**Calculated gap between filled and empty levels and change in volume per atom for point defects in crystals that contain fluorine**

The table lists gap between filled and empty levels and change in volume per atom for 12 point defects in crystals that contain fluorine, calculated with PBEsol in the unnamed code.

| crystal | crystal structure | defect | gap between filled and empty levels (eV) | change in volume (%) |
|---|---|---|---|---|
| CuSnF6 | P-1 | Al-doped, cell of 32 atoms | 0.000 | −6.907 |
| HfNF | half-Heusler | Y-doped, cell of 48 atoms | 0.000 | 1.224 |
| LiAuF6 | R-3 | Ni-doped, cell of 32 atoms | 0.000 | −3.090 |
| InF3 | R-3c | 12.5% Sn | 0.000 | 2.250 |
| CsKAs2F12 | P-1 | 16.7% Si | 0.099 | −0.682 |
| MnF2 | P4_2/mnm | Fe-doped, cell of 24 atoms | 0.213 | −1.045 |
| CrF2 | P2_1/c | Sb-doped, −1.2% biaxial strain in the (100) plane, cell of 36 atoms | 0.323 | 4.236 |
| Nb2Ag2N3F3 | C2 | 12.5% Co | 0.378 | −0.964 |
| CsHClF | Ima2 | S-doped, cell of 32 atoms | 0.618 | −1.184 |
| MnNiF6 | R-3 | Ti-doped, cell of 32 atoms | 0.894 | 2.460 |
| MgInAg2F7 | Imma | Al-doped, cell of 44 atoms | 1.235 | −2.719 |
| KMgF3 | cubic perovskite | Zn-doped, cell of 40 atoms | 6.328 | 0.602 |

No clear link between the gap between filled and empty levels and the change in volume per atom is visible here. Of all entries, Sb-doped CrF2 has the largest change in volume per atom at 4.236 %, while Al-doped CuSnF6 has the smallest at −6.907 %.